### Calculated defect formation energy, maximum shift of a host atom and outward shift of the neighbours for point defects in crystals that contain germanium

The table below gives the defect formation energy, maximum shift of a host atom and outward shift of the neighbours for 15 point defects in crystals that contain germanium. All numbers come from PBEsol calculations run in VASP 6.6.1.

| crystal | crystal structure | defect | defect formation energy (eV) | max. shift of a host atom (Å) | mean outward shift of neighbours (Å) |
|---|---|---|---|---|---|
| GeSiC2 | P3m1 | Si-on-Ge antisite (site 1 of 2), −1% biaxial strain in the (0001) plane, cell of 32 atoms | −1.38 | 0.07 | −0.1 |
| BaSrGe2O6 | P4/mmm | Sr-on-Ba antisite, cell of 40 atoms | −0.58 | 0.06 | 0.0 |
| SiGe2Sn | R3m | Sn-on-Si antisite (site 2 of 2), cell of 32 atoms | −0.06 | 0.15 | 0.1 |
| Ca2Pd3Ge | R-3m | Pd-on-Ge antisite, cell of 24 atoms | 0.56 | 0.12 | 0.1 |
| Pt4Si3Ge | Pmn2_1 | Ge vacancy, cell of 31 atoms | 0.68 | 0.17 | −0.1 |
| ZnRu2Ge | P4/mmm | Zn-on-Ge antisite, cell of 32 atoms | 0.88 | 0.05 | 0.0 |
| GeTe | rock salt | Te-on-Ge antisite, cell of 32 atoms | 1.10 | 0.11 | 0.1 |
| Cd2SiGeAs4 | I-4 | As-on-Cd antisite (site 1 of 2), cell of 32 atoms | 1.73 | 0.05 | 0.0 |
| ZnGeP2 | I-42d | P vacancy, cell of 31 atoms | 2.10 | 0.37 | 0.0 |
| SiGe15 | P3m1 | Ge vacancy (site 10 of 15), cell of 47 atoms | 2.14 | 0.48 | −0.4 |
| W4Si5Ge3 | Pm | Si vacancy (site 5 of 5), cell of 23 atoms | 2.45 | 0.18 | 0.0 |
| Si6GeC5 | R3 | Si vacancy (site 1 of 4), cell of 23 atoms | 5.27 | 0.70 | 0.6 |
| Ge3Sn3N8 | P-6 | Ge vacancy, cell of 27 atoms | 7.25 | 1.11 | 0.5 |
| Si5GeN8 | Pm | Si-on-N antisite (site 8 of 8), cell of 28 atoms | 8.44 | 0.52 | 0.3 |
| GeO2 | P4_12_12 | Ge vacancy, cell of 23 atoms | 11.43 | 0.73 | −0.4 |

Most crystals with a higher defect formation energy also show a larger maximum shift of a host atom. This does not have to hold for every pair. Comparing the As-on-Cd antisite in Cd2SiGeAs4 and the Sn-on-Si antisite in SiGe2Sn shows an exception. The defect formation energy is higher for the As-on-Cd antisite in Cd2SiGeAs4 (1.73 eV) than for the Sn-on-Si antisite in SiGe2Sn (−0.06 eV). The maximum shift of a host atom, however, is smaller for the As-on-Cd antisite in Cd2SiGeAs4 (0.05 Å) than for the Sn-on-Si antisite in SiGe2Sn (0.15 Å). The Zn-on-Ge antisite in ZnRu2Ge and the Si-on-Ge antisite in GeSiC2 also do not follow the tendency. Of the two, the Zn-on-Ge antisite in ZnRu2Ge has the higher defect formation energy, 0.88 eV compared with −1.38 eV. Its maximum shift of a host atom, however, is smaller. It is 0.05 Å for the Zn-on-Ge antisite in ZnRu2Ge and 0.07 Å for the Si-on-Ge antisite in GeSiC2.

Every defect in this list is neutral. Atoms are exchanged with the pure elements to form it, and the energies are given on that basis.